The table lists the surface energy and minimum direct gap of 15 films that contain tellurium, calculated with PBE in the unnamed plane-wave code.

\begin{tabular}{lrrrr}
\hline
crystal & crystal structure & film & surface energy (J/m²) & minimum direct gap (eV) \\
\hline
HgZnTe2(11-20) & R3m & 4.5 Å & 0.11 & 1.7 \\
Cd2Hg3Te3Se2(010) & Cm & 4.6 Å & 0.11 & 1.5 \\
CdHgTeSe(11-20) & P3m1 & 11.4 Å & 0.12 & 0.8 \\
Na4MgTe2Cl2(100) & I4/mmm & 8.8 Å & 0.16 & 1.6 \\
Cd2HgTe2Se(010) & Imm2 & 9.2 Å & 0.16 & 1.0 \\
ZnCdHgTe3(010) & Imm2 & 9.2 Å & 0.17 & 1.1 \\
MgCd4Te4S(010) & Cm & 4.6 Å & 0.19 & 2.1 \\
In2Te2S(010) & Cm & 4.3 Å & 0.20 & 1.7 \\
MgCd3HgTe5(100) & Imm2 & 7.0 Å & 0.23 & 1.3 \\
CaTiTeO2(11-20) & P3m1 & 7.3 Å & 0.23 & 1.0 \\
ZnBe3Te2S2(11-20) & R3m & 3.8 Å & 0.23 & 3.2 \\
Pb6Te2SeS3(110) & P2/m & 11.5 Å & 0.29 & 0.5 \\
SnPb4Te2Se3(11-20) & R3m & 6.7 Å & 0.35 & 0.7 \\
PtTeSe(11-20) & P3m1 & 3.9 Å & 0.46 & 1.0 \\
ZnBe3TeSe2S(010) & Cm & 15.2 Å & 0.56 & 1.7 \\
\hline
\end{tabular}

The minimum direct gap ranges from 0.5 eV for Pb6Te2SeS3(110) to 3.2 eV for ZnBe3Te2S2(11-20). Sorting the crystals by minimum direct gap does not produce any clear ordering in surface energy. Averaged over the 4 crystals that contain zinc, the minimum direct gap is 1.9 eV. For the remaining crystals, the mean is 1.2 eV.